Crystals of space group P3m1 and their phonon-limited resistivity at 300 K, Poisson's ratio and elastic constant C12

We calculate the phonon-limited resistivity at 300 K, Poisson's ratio and elastic constant C12 of 18 crystals of space group P3m1 with PBEsol in the unnamed code, and the following table reports the results.

```
crystal	resistivity from phonons at 300 K (μΩ cm)	Poisson's ratio	C12 (GPa)
TaNb4CN4	21.4	0.241	227
AlWMoC	31.8	0.284	216
Nb2V2CN3	48.8	0.230	202
NiCuRu2	15.4	0.316	193
ZrTaCN	18.9	0.258	169
TaNbC	21.1	0.288	159
Ag2RhIr	12.6	0.335	154
V3WSi2C2	36.4	0.273	140
NiAuPdSn	16.0	0.447	127
Al3CoRh	19.3	0.296	110
Al2CuPt	8.4	0.357	109
InAuPdSb	14.9	0.374	101
InAgAu2	9.2	0.418	99
TiAl2Mo3C2	19.5	0.227	89
InCuAuSb	9.6	0.343	83
In3NiCu	6.9	0.310	82
In3NiAg	10.7	0.322	75
HfTi3Al2C2	12.8	0.182	65
```

For the phonon-limited resistivity at 300 K, Nb2V2CN3 marks the upper end of the table at 48.8 μΩ cm, and In3NiCu marks the lower end at 6.9 μΩ cm. The elastic constant C12 and the phonon-limited resistivity at 300 K largely move together: where the elastic constant C12 is higher, the phonon-limited resistivity at 300 K is usually higher too.

Compare Ag2RhIr with TiAl2Mo3C2. The elastic constant C12 of Ag2RhIr is higher (154 GPa against 89 GPa), while its phonon-limited resistivity at 300 K is lower (12.6 μΩ cm against 19.5 μΩ cm). The 3 crystals that contain niobium have a mean phonon-limited resistivity at 300 K of 30.4 μΩ cm, the others one of 16.2 μΩ cm.